Longitudinal speed of sound, formation energy and Debye temperature across crystals that contain zinc

The following table collects calculated values of the longitudinal speed of sound, formation energy and Debye temperature for 13 crystals that contain zinc. Each value was obtained with MACE-MPA-0, as implemented in MACE.

| crystal | longitudinal speed of sound (km/s) | formation energy (eV/atom) | elastic Debye temperature (K) |
|---|---|---|---|
| CaZn5O6 (P31m) | 5.7 | -1.8022 | 365.3 |
| ZnCdHgS3 (P3m1) | 3.8 | -0.5016 | 212.1 |
| Zn2GeO4 (I-42d) | 5.7 | -1.7031 | 398.1 |
| MgZnCdTeSe2 (Cmc2_1) | 3.8 | -0.8020 | 212.8 |
| ZnCu2PbTe4 (Aem2) | 2.7 | -0.1871 | 125.0 |
| MgZn2Te2Se (Cm) | 3.8 | -0.6933 | 213.8 |
| Na2ZnSiO4 (C222_1) | 5.7 | -2.2721 | 402.0 |
| MgZnSnO4 (Pmma) | 6.2 | -2.0305 | 463.5 |
| Zn4HgS5 (I-4m2) | 4.6 | -0.6695 | 283.9 |
| Sc3ZnGaCdO8 (R3m) | 6.8 | -2.7033 | 490.9 |
| Zn5Te4S (R3m) | 3.8 | -0.5176 | 218.7 |
| ZnBe3O4 (I-42m) | 8.9 | -2.4826 | 832.0 |
| Zn2CdCu2O5 (R3m) | 5.0 | -1.0132 | 295.6 |

Where the formation energy is higher, the longitudinal speed of sound is mostly lower. The tendency does not hold for Zn4HgS5 and MgZnCdTeSe2: Zn4HgS5 has the higher formation energy, -0.6695 eV/atom against -0.8020 eV/atom, but a higher longitudinal speed of sound, 4.6 km/s against 3.8 km/s. A mean formation energy of -2.0010 eV/atom is found for the 7 crystals that contain oxygen. The rest of the table gives a mean of -0.5618 eV/atom. The formation energy ranges from -2.7033 eV/atom for Sc3ZnGaCdO8 to -0.1871 eV/atom for ZnCu2PbTe4.